The table below lists the band gaps of 12 crystals of space group C2/c that contain oxygen, which I calculated with PBE in GPAW. These values rest on structures that had already been relaxed, using PBEsol rather than the present method. The mean atomic mass in the table is not a result of the calculations. It follows directly from the formula.

```
crystal,band gap (eV),mean atomic mass (u)
Li2HfO3,4.43,40.1
Zr3HfO8,4.15,48.3
YTaO4,4.02,55.6
Li2ZrO3,3.95,25.5
SrAl4O7,3.95,25.6
YNbO4,3.60,41.0
Si2SnO6,3.33,30.1
TaAlO4,3.32,45.3
Li2TiO3,2.54,18.3
CsSbO2,2.45,71.7
VPO5,1.27,23.1
InCuW2O8,0.70,56.2
```

A plot of mean atomic mass against band gap for these crystals would show no clear trend.